Runs in VASP with PBE gave the shear modulus and effective electron mass of the 10 crystals that contain lanthanum listed in the table.

| crystal | structure | shear modulus (GPa) | electron mass (mₑ) |
|---|---|---|---|
| La2AlGaO6 | R-3 | 78.38 | 2.005 |
| LaOF | P4/nmm | 46.84 | 1.252 |
| LaY2ScO6 | R3 | 55.51 | 0.922 |
| LaH2Cl | P6/mmm | 14.39 | 0.835 |
| LaScO3 | P2_1/m | 40.09 | 0.733 |
| La2YScO6 | Pm | 32.05 | 0.665 |
| BaLaGaO4 | I4mm | 52.15 | 0.645 |
| LaScAs2O8 | I-4m2 | 39.27 | 0.557 |
| LaSc2AlN4 | P2/m | 88.00 | 0.274 |
| NaLaSn2O6 | P4/mmm | 74.81 | 0.203 |

The highest shear modulus in the table was found for LaSc2AlN4, at 88.00 GPa. The lowest shear modulus was that of LaH2Cl, at 14.39 GPa. In this table, knowing the effective electron mass of a crystal said little about its shear modulus. Not all of these crystals have necessarily been made. Some exist only on paper, and the calculations did not decide the question.